## Density, mean nearest-neighbour distance, maximum atomic spin moment and formation energy of crystals that contain nickel

Calculations with PBE in VASP gave the density, mean nearest-neighbour distance, maximum atomic spin moment and formation energy of the 12 crystals that contain nickel listed here.

```json
[
  {"crystal": "Fe2CoNi2Pt5", "structure": "P4mm", "density (g/cm³)": 15.4, "mean nearest-neighbour distance (Å)": 2.6612, "max. spin moment of an atom (μB)": 3.0, "formation energy (eV/atom)": -0.1589},
  {"crystal": "Ni5Pd3", "structure": "I4/mmm", "density (g/cm³)": 10.0, "mean nearest-neighbour distance (Å)": 2.6062, "max. spin moment of an atom (μB)": 0.8, "formation energy (eV/atom)": 0.0417},
  {"crystal": "Co2NiPt3", "structure": "P-3m1", "density (g/cm³)": 15.5, "mean nearest-neighbour distance (Å)": 2.5779, "max. spin moment of an atom (μB)": 2.0, "formation energy (eV/atom)": 0.0476},
  {"crystal": "Ni2Ag3", "structure": "P-3m1", "density (g/cm³)": 8.9, "mean nearest-neighbour distance (Å)": 2.5635, "max. spin moment of an atom (μB)": 0.1, "formation energy (eV/atom)": 0.3529},
  {"crystal": "Ni3Pd2", "structure": "R-3m", "density (g/cm³)": 10.0, "mean nearest-neighbour distance (Å)": 2.5612, "max. spin moment of an atom (μB)": 0.8, "formation energy (eV/atom)": 0.0670},
  {"crystal": "FeCoNiPt", "structure": "R3m", "density (g/cm³)": 12.1, "mean nearest-neighbour distance (Å)": 2.5290, "max. spin moment of an atom (μB)": 2.7, "formation energy (eV/atom)": 0.0130},
  {"crystal": "HfFeCo3Ni3", "structure": "P4mm", "density (g/cm³)": 10.1, "mean nearest-neighbour distance (Å)": 2.5015, "max. spin moment of an atom (μB)": 2.8, "formation energy (eV/atom)": -0.1863},
  {"crystal": "CoNi2RuSi4", "structure": "Pm", "density (g/cm³)": 6.5, "mean nearest-neighbour distance (Å)": 2.3197, "max. spin moment of an atom (μB)": 0.3, "formation energy (eV/atom)": -0.5329},
  {"crystal": "Zn2CdNiO4", "structure": "Cm", "density (g/cm³)": 5.7, "mean nearest-neighbour distance (Å)": 2.0109, "max. spin moment of an atom (μB)": 1.6, "formation energy (eV/atom)": -1.0381},
  {"crystal": "FeCo2NiB4", "structure": "Pm", "density (g/cm³)": 7.3, "mean nearest-neighbour distance (Å)": 1.9577, "max. spin moment of an atom (μB)": 0.4, "formation energy (eV/atom)": -0.3683},
  {"crystal": "Ni3O4", "structure": "Fd-3m", "density (g/cm³)": 5.9, "mean nearest-neighbour distance (Å)": 1.9209, "max. spin moment of an atom (μB)": 0.4, "formation energy (eV/atom)": -0.8090},
  {"crystal": "LiNiF4", "structure": "Cmmm", "density (g/cm³)": 3.7, "mean nearest-neighbour distance (Å)": 1.8873, "max. spin moment of an atom (μB)": 0.8, "formation energy (eV/atom)": -2.0679}
]
```

Crystals with a larger mean nearest-neighbour distance mostly had a higher density as well. One exception was Ni2Ag3: its mean nearest-neighbour distance was larger than that of HfFeCo3Ni3 (2.5635 Å against 2.5015 Å), yet its density was lower (8.9 g/cm³ against 10.1 g/cm³). Although Ni5Pd3 and Co2NiPt3 were nearly matched in mean nearest-neighbour distance (2.6062 Å against 2.5779 Å), the density came out at 10.0 g/cm³ for Ni5Pd3 and 15.5 g/cm³ for Co2NiPt3. Of all entries, the mean nearest-neighbour distance of Fe2CoNi2Pt5 was largest (2.6612 Å), and that of LiNiF4 was smallest (1.8873 Å). Whether each of these crystals can actually be made was not shown by the calculations. Some of them exist only on paper.